For 8 crystals of space group P-31c that contain oxygen, the following table gives the lattice parameter a and formation energy. These values come from calculations with PBEsol, carried out in VASP.

```
crystal,a (Å),formation energy (eV/atom)
Sn6O,5.897,-0.2187
Ge6O,5.336,0.0545
LaCrTeO6,5.163,-2.1734
W3O,5.121,-0.0968
Si6O,5.009,0.0749
Mo3O,4.981,-0.3265
Ru3O,4.632,0.0184
Cr3O,4.538,-0.4599
```

The two ends of the table in lattice parameter a are Sn6O, with 5.897 Å, and Cr3O, with 4.538 Å, the former having the largest lattice parameter a and the latter the smallest lattice parameter a. For this set of crystals, the lattice parameter a and the formation energy vary largely independently of one another.

A close similarity in lattice parameter a does not guarantee one in formation energy. LaCrTeO6 (5.163 Å) and W3O (5.121 Å) are a case in point, with a formation energy of −2.1734 eV/atom and −0.0968 eV/atom. A clear group trend appears in Cr3O 4.538 Å, Mo3O 4.981 Å, W3O 5.121 Å: as one element is exchanged for its heavier neighbour in the same group, the lattice parameter a grows at every step.